**Results for crystals of space group I4/mmm: volumes per atom**

Runs in VASP with PBEsol gave the volumes per atom of the 10 crystals of space group I4/mmm listed in the table. Mean atomic masses were taken from the formulas, not from the calculations.

```json
[
  {"crystal": "H4NF", "mean atomic mass (u)": 6.2, "volume per atom (Å³)": 4.69},
  {"crystal": "MgTl2Se2", "mean atomic mass (u)": 118.2, "volume per atom (Å³)": 27.33},
  {"crystal": "Hg", "mean atomic mass (u)": 200.6, "volume per atom (Å³)": 24.13},
  {"crystal": "AlNi3", "mean atomic mass (u)": 50.8, "volume per atom (Å³)": 10.96},
  {"crystal": "BaPd2As2", "mean atomic mass (u)": 100.0, "volume per atom (Å³)": 20.78},
  {"crystal": "SrB4", "mean atomic mass (u)": 26.2, "volume per atom (Å³)": 10.46},
  {"crystal": "CaPd2As2", "mean atomic mass (u)": 80.6, "volume per atom (Å³)": 18.58},
  {"crystal": "TaSi3", "mean atomic mass (u)": 66.3, "volume per atom (Å³)": 14.31},
  {"crystal": "Cu3O2", "mean atomic mass (u)": 44.5, "volume per atom (Å³)": 11.48},
  {"crystal": "SrPd2As2", "mean atomic mass (u)": 90.1, "volume per atom (Å³)": 19.43}
]
```

Of the crystals in the table, MgTl2Se2 had the largest volume per atom (27.33 Å³) and H4NF the smallest volume per atom (4.69 Å³). Crystals with a larger volume per atom mostly had a higher mean atomic mass as well. Against this tendency, the mean atomic mass of MgTl2Se2 (118.2 u) was lower than that of Hg (200.6 u), even though MgTl2Se2 had the larger volume per atom (27.33 Å³ against 24.13 Å³). Down the group, step by step, the volume per atom went up without exception: CaPd2As2 18.58 Å³, SrPd2As2 19.43 Å³, BaPd2As2 20.78 Å³.